Computed minimum optical phonon frequency, mean nearest-neighbour distance and maximum zone-centre phonon frequency without LO shift of selected crystals of three elements

Table contents: minimum optical phonon frequency, mean nearest-neighbour distance and maximum zone-centre phonon frequency without LO shift of 10 crystals of three elements, from PET-OMAD-S calculations performed with UPET.

| crystal | min. optical phonon at Γ (cm⁻¹) | mean nearest-neighbour distance (Å) | max. phonon at Γ, no LO shift (cm⁻¹) |
|---|---|---|---|
| ZrHfSi2 (Pmmn) | -112.3 | 2.71 | 358 |
| SrSiAs (R3) | -88.4 | 2.68 | 393 |
| Bi3Sb2Te5 (R-3m) | 37.2 | 3.15 | 116 |
| Re3MoO12 (P4/mmm) | 37.6 | 1.87 | 944 |
| ZrSi4Ge5 (I-4m2) | 38.5 | 2.42 | 392 |
| SrCd2Ge2 (I4/mmm) | 38.5 | 2.80 | 216 |
| ZrTa6C7 (Immm) | 78.8 | 2.22 | 670 |
| HfSi7C8 (Pm) | 88.5 | 1.90 | 885 |
| KTaO3 (cubic perovskite) | 107.5 | 2.16 | 525 |
| YCu2Pb (Heusler) | 111.2 | 2.88 | 167 |

A higher maximum zone-centre phonon frequency without LO shift is mostly accompanied by a smaller mean nearest-neighbour distance. SrSiAs deviates from this trend: its maximum zone-centre phonon frequency without LO shift (393 cm⁻¹) exceeds that of ZrSi4Ge5 (392 cm⁻¹), yet its mean nearest-neighbour distance (2.68 Å) is larger than that of ZrSi4Ge5 (2.42 Å). The largest mean nearest-neighbour distance is found for Bi3Sb2Te5, the smallest mean nearest-neighbour distance for Re3MoO12.

The phonon frequencies are tabulated with imaginary values shown as negative. A negative frequency therefore indicates that the structure is unstable in this form.